Below are 9 crystals of space group Pmn2_1 that contain silicon with their lattice parameter c, density and volume per atom, as calculated using SIESTA 5.4.2 with PW91.

<table>
<tr><th>crystal</th><th>c (Å)</th><th>density (g/cm³)</th><th>volume per atom (Å³)</th></tr>
<tr><td>CoNiSi2</td><td>5.80</td><td>6.0</td><td>12.1</td></tr>
<tr><td>Ni2SiGe</td><td>5.79</td><td>6.9</td><td>13.1</td></tr>
<tr><td>CoAuSi2</td><td>5.99</td><td>8.9</td><td>14.5</td></tr>
<tr><td>TiPdSi2</td><td>5.10</td><td>5.9</td><td>14.8</td></tr>
<tr><td>Ir2SiGe</td><td>6.35</td><td>13.1</td><td>15.4</td></tr>
<tr><td>HfTi3Si4</td><td>5.09</td><td>5.8</td><td>15.6</td></tr>
<tr><td>Pd2SiGe</td><td>6.33</td><td>8.1</td><td>16.0</td></tr>
<tr><td>Pt2SiGe</td><td>6.11</td><td>12.4</td><td>16.4</td></tr>
<tr><td>ZrTiSi2</td><td>5.20</td><td>4.9</td><td>16.5</td></tr>
</table>

Where lattice parameter c is larger, density is usually higher too. Compare CoNiSi2 with Ni2SiGe. The lattice parameter c of CoNiSi2 is larger (5.80 Å against 5.79 Å), yet its density (6.0 g/cm³) is lower than that of Ni2SiGe (6.9 g/cm³).

At the top of the density range sits Ir2SiGe with 13.1 g/cm³. At the bottom is ZrTiSi2 with 4.9 g/cm³. Averaged over the 4 crystals that contain germanium, the density is 10.1 g/cm³, against 6.3 g/cm³ for the rest.